Calculated densities of states near the Fermi level of crystals that contain antimony

The table lists the calculated densities of states near the Fermi level of 13 crystals that contain antimony, obtained at the PW91 level with FLEUR. Before these calculations, the crystal structures had been relaxed with PBE. The average atomic mass came from the formula alone, not from the calculations.

| crystal | structure | mean atomic mass (u) | DOS within 0.2 eV of the Fermi level (states/eV per atom) |
|---|---|---|---|
| CdSb | wurtzite | 117.1 | 0.523 |
| Ta2SbPS2 | Cm | 96.5 | 0.336 |
| BaMnSb2 | I4/mmm | 108.9 | 0.818 |
| Au5Sb | R32 | 184.4 | 0.290 |
| AlFeSbN | P3m1 | 54.6 | 0.563 |
| ScSb | rock salt | 83.4 | 0.179 |
| Al2InSb2N | I-4m2 | 71.1 | 0.360 |
| GaInSbP | R3m | 84.3 | 0.149 |
| Ga2SbP | R3m | 73.0 | 0.049 |
| CdSb | zinc blende | 117.1 | 0.866 |
| Mn2Sb | P4/nmm | 77.2 | 0.932 |
| In3Ag3Sb2 | Pmm2 | 113.9 | 0.407 |
| Sc2TaSbN4 | P-6m2 | 56.1 | 0.220 |

There was no obvious pattern connecting the density of states near the Fermi level to the mean atomic mass in this set. The mean density of states near the Fermi level was 0.178 states/eV per atom for the 3 crystals that contain phosphorus and 0.516 states/eV per atom for the remainder. The density of states near the Fermi level ranged from 0.049 states/eV per atom for Ga2SbP to 0.932 states/eV per atom for Mn2Sb.